**Surface energy and band gap of films with (110) faces**

This table holds surface energy and band gap for 12 films with (110) faces, all calculated in the unnamed plane-wave code at the HSE06 level.

| crystal | crystal structure | film | surface energy (J/m²) | band gap (eV) |
|---|---|---|---|---|
| Mg2V2O7(110) | C2/m | 5.0 Å | 0.498 | 4.548 |
| YTaO4(110) | C2/c | 4.7 Å | 1.044 | 5.797 |
| IrGeP(110) | Pmn2_1 | 10.1 Å | 1.517 | 0.000 |
| NbBiO4(110) | Cmc2_1 | 11.3 Å | 0.428 | 3.871 |
| SrGeF6(110) | Fm-3m | 11.9 Å | 0.540 | 7.058 |
| Ba4P2O(110) | Cmce | 6.5 Å | 0.448 | 1.276 |
| CuBSe2(110) | I-42d | 3.7 Å | 0.178 | 2.945 |
| NiMoO4(110) | Cmcm | 4.7 Å | 0.615 | 3.296 |
| HfO2(110) | P2_1/c | 10.8 Å | 1.477 | 5.277 |
| GaAlAs2(110) | I-42d | 6.0 Å | 0.795 | 0.905 |
| ZnCN2(110) | I-42d | 15.5 Å | 0.341 | 4.440 |
| ScTaO4(110) | P2/c | 7.3 Å | 1.434 | 5.073 |

Surface energy is highest for IrGeP(110), at 1.517 J/m², and lowest for CuBSe2(110), at 0.178 J/m². Sorting by band gap gives no recognisable pattern in surface energy.